Data on volume per atom and formation energy for crystals that contain aluminium

Listed below are 11 crystals that contain aluminium with their volume per atom and formation energy, as obtained from SevenNet-0+D3(BJ) calculations in SevenNet. The mean atomic mass derives from the composition alone and was not part of the calculations.

```
crystal        structure  mean atomic mass (u)  volume per atom (Å³)  formation energy (eV/atom)
Al2Ga2Sb3As           Cm                 79.20                  27.3                      −0.154
AlIn2AsN2             Cm                 59.93                  17.6                      −0.165
Na3AlGeSe           Ima2                 41.26                  24.2                      −0.510
ScAlN2          I4_1/amd                 24.99                   9.9                      −1.679
Cs2AlInBr2Cl4     I4/mmm                 70.92                  32.4                      −1.719
LiAlO2          P4_12_12                 16.48                  10.5                      −2.824
LaAl2BiO6       P4_2/mcm                 49.78                  10.8                      −2.829
Sr2TaAlO6          Fm-3m                 47.92                  11.9                      −3.207
LaScAl2O6         P2_1/c                 33.38                  12.2                      −3.213
LaAlO3              R-3c                 42.78                  10.9                      −3.463
Lu2ScAlO6           C2/m                 51.79                  11.0                      −3.532
```

Across the table, the volume per atom ranges from 9.9 Å³ for ScAlN2 to 32.4 Å³ for Cs2AlInBr2Cl4. A larger volume per atom mostly goes with a higher mean atomic mass in this set. The tendency does not hold in every case. Compare Na3AlGeSe and Lu2ScAlO6: the former has the larger volume per atom (24.2 Å³ against 11.0 Å³), but its mean atomic mass is lower (41.26 u against 51.79 u). Averaged over the 6 crystals that contain oxygen, the volume per atom is 11.2 Å³. Over the others it is 22.3 Å³.